**Calculated minimum direct gaps of crystals that contain boron**

This table brings together 7 crystals that contain boron and reports their minimum direct gaps, which we compute with PBEsol in VASP. We derive the mean atomic mass from the formula rather than from the calculations.

| crystal | structure | minimum direct gap (eV) | mean atomic mass (u) |
|---|---|---|---|
| Ga5BP6 | P3m1 | 0.6 | 45.4 |
| InBN2 | Cm | 0.9 | 38.4 |
| ScGaBN3 | P3m1 | 2.7 | 27.9 |
| Sc3BN4 | C2/m | 0.9 | 25.2 |
| Ga7BN8 | Pm | 2.2 | 38.2 |
| ScAl2B5P8 | Cm | 0.3 | 25.0 |
| LiCuB2C2 | P-3m1 | 1.0 | 19.4 |

At the top of the range in minimum direct gap stands ScGaBN3 with 2.7 eV. At the bottom stands ScAl2B5P8 with 0.3 eV. Knowing the minimum direct gap of a crystal here tells little about its mean atomic mass.